Change in volume per atom and distance to the site's neighbours of point defects in crystals that contain sulfur

For 14 point defects in crystals that contain sulfur, the table gives the change in volume per atom and distance to the site's neighbours as PBE+D3(BJ) calculations in VASP 6.6.1 yield them.

```
crystal     crystal structure                                                              defect  change in volume (%)  mean distance to neighbours (Å)
WMoTe2S2                 P3m1                                          As-doped, cell of 36 atoms                -1.373                            2.569
MoS2                 P6_3/mmc                                          Cl-doped, cell of 24 atoms                 0.069                            2.507
W2Mo2Se3S5               P3m1                                          Sb-doped, cell of 36 atoms                 2.479                            2.601
TaMoSe3S                 P3m1                                          Cl-doped, cell of 24 atoms                 0.426                            2.567
Mo4Se3S5                   Cm                                                              25% Sc                 4.167                            2.556
Mo3SeS5                    Cm                                                            6.67% Cl                -0.059                            2.493
VWS4                    P-6m2                                                            6.25% As                 0.198                            2.503
ReMoTeS3                 P3m1                                                            16.7% Cl                 1.142                            2.578
PtSeS                  P2_1/m                                                             12.5% P                -2.034                            2.398
Sn2TeSeS2                P3m1  Sb-doped, −2% biaxial strain in the (0001) plane, cell of 24 atoms                 2.162                            2.963
W2Se3S                   P3m1                                           V-doped, cell of 24 atoms                -0.818                            2.425
WMoS4                   P-3m1                                                            12.5% Cl                 0.947                            2.579
W3MoSeS7                 P3m1                                                            4.76% Sb                 1.312                            2.759
LiTi3S6                 P-3m1                                          Sn-doped, cell of 30 atoms                 3.677                            2.575
```

The table shows a tendency for the distance to the site's neighbours to increase along with the change in volume per atom. Mo4Se3S5 with 25% Sc and WMoS4 with 12.5% Cl run against this trend: Mo4Se3S5 with 25% Sc has the larger change in volume per atom (4.167 % against 0.947 %), yet its distance to the site's neighbours is smaller, 2.556 Å against 2.579 Å. Of the crystals in the table, 3 contain tellurium. Their mean distance to the site's neighbours is 2.703 Å, against 2.542 Å for the remainder.